## Crystals of space group R-3m that contain fluorine: band gaps

Calculated band gaps for 8 crystals of space group R-3m that contain fluorine follow. Method: PW91, program: GPAW. The crystal structures used here had been relaxed with PBEsol. Unlike the other columns, mean atomic mass is fixed by the formula.

| crystal | band gap (eV) | mean atomic mass (u) |
|---|---|---|
| LuOF | 3.64 | 70.0 |
| Cu2PF | 0.00 | 44.3 |
| TlPF6 | 5.92 | 43.7 |
| LuTeF | 0.32 | 107.2 |
| BaCaF4 | 6.60 | 42.2 |
| LuSF | 2.28 | 75.3 |
| LuSeF | 1.60 | 91.0 |
| SrCaF4 | 7.07 | 33.9 |

In most pairs of crystals, the one with the higher mean atomic mass has the smaller band gap. LuSF and Cu2PF break the pattern. Mean atomic mass: 75.3 u for LuSF, 44.3 u for Cu2PF. Band gap: 2.28 eV for LuSF, 0.00 eV for Cu2PF, so the band gap of LuSF is larger. At the top of the band gap range is SrCaF4 with 7.07 eV. At the bottom is Cu2PF with 0.00 eV.

Calculated with PW91, band gaps usually come out smaller than in experiment.